# Calculated minimum direct gap, mean nearest-neighbour distance and formation energy of crystals that contain bromine

For 10 crystals that contain bromine, the minimum direct gap, mean nearest-neighbour distance and formation energy listed here come from calculations with r2SCAN+D4, carried out in VASP.

```
crystal    structure  minimum direct gap (eV)  mean nearest-neighbour distance (Å)  formation energy (eV/atom)
Zn2BrN          P3m1                    0.436                                2.078                      -0.355
InSb2BrO4     P4/mmm                    2.033                                2.316                      -1.565
TeBr2         rutile                    1.004                                2.781                      -0.318
NaInBr4         P3m1                    0.165                                2.867                      -1.094
RbCaIBr2        Pmma                    4.229                                3.041                      -2.224
CsCaIBr2        Pmma                    4.471                                3.096                      -2.284
Cs3SbBr6       Fm-3m                    3.157                                3.154                      -1.627
Cs3BiBr6       Fm-3m                    3.844                                3.198                      -1.699
K2IBr         P4/mmm                    4.171                                3.538                      -1.926
Cs2IBr        P4/mmm                    4.573                                3.817                      -2.049
```

There is a general trend linking the two properties. Crystals whose mean nearest-neighbour distance is larger mostly have a minimum direct gap that is larger too. The trend does not always hold. NaInBr4 has a larger mean nearest-neighbour distance than InSb2BrO4 (2.867 Å against 2.316 Å), yet its minimum direct gap is smaller: 0.165 eV compared with 2.033 eV.